BEEF-vdW calculations in VASP 6.6.1 supplied the volume per atom, formation energy and density of the 12 crystals that contain phosphorus in the following table. The column of mean atomic mass derives from the formula alone, not from the calculations.

```
crystal            volume per atom (Å³)  formation energy (eV/atom)  mean atomic mass (u)  density (g/cm³)
CdPbP2 (I-42d)                   28.428                       0.105                    95            5.572
Hg2GeSnAsP3 (P1)                 26.033                       0.102                    95            6.063
Hg2GeSnAs2P2 (C2)                26.965                       0.098                   101            6.191
Si3P4 (P6_3/m)                   21.741                       0.095                    30            2.271
MgCdPb2P4 (I-4)                  27.869                      -0.012                    84            5.027
CdGeP2 (I-42d)                   23.427                      -0.096                    62            4.377
AlIn4P5 (R3m)                    25.456                      -0.281                    64            4.182
Ga4SbP3 (P6_3mc)                 23.127                      -0.310                    62            4.430
WP2 (C2/m)                       14.835                      -0.328                    82            9.171
AlGaIn2P4 (P-4m2)                23.641                      -0.358                    56            3.953
VP2 (C2/m)                       13.677                      -0.588                    38            4.569
MoP (NiAs type)                  14.558                      -0.589                    63            7.239
```

The highest density belongs to WP2 (9.171 g/cm³) and the lowest to Si3P4 (2.271 g/cm³). The density and the mean atomic mass broadly go together: crystals whose density is higher mostly have a higher mean atomic mass. The tendency fails for VP2 relative to AlIn4P5: the density is higher for VP2 (4.569 g/cm³, as against 4.182 g/cm³), whereas the mean atomic mass is lower (38 u, as against 64 u). Although its atoms are heavier, AlIn4P5 is the less dense of the two because they take up more room, with a volume per atom of 25.456 Å³ against 13.677 Å³ for VP2.